Effective electron mass and band gap for a set of sheets that contain selenium

Below are effective electron mass and band gap of 9 sheets that contain selenium. They come from LDA calculations run in SIESTA. Structure relaxation was done separately, with PBE+D3(BJ).

| crystal | form | electron mass (mₑ) | band gap (eV) |
|---|---|---|---|
| PtSnSe2S2 | 2 layers | 0.51 | 0.465 |
| WMoSeS3 | single layer | 0.46 | 1.698 |
| Hf2SeS3 | single layer | 0.36 | 0.718 |
| Sb2Se3 | 2 layers | 0.19 | 0.712 |
| Ga5InSe4S2 | single layer | 0.17 | 1.965 |
| GaIn3Se3S | 2 layers | 0.15 | 0.994 |
| GaSe | 2 layers | 0.13 | 1.376 |
| Bi2Se3 | single layer | 0.11 | 0.891 |
| Sb2Te2Se | single layer | 0.10 | 0.667 |

Of all entries, PtSnSe2S2 has the largest effective electron mass (0.51 mₑ). Sb2Te2Se has the smallest (0.10 mₑ). The effective electron mass and the band gap show no clear relation in this table. The 5 crystals that contain sulfur have a mean effective electron mass of 0.33 mₑ. The others average 0.13 mₑ.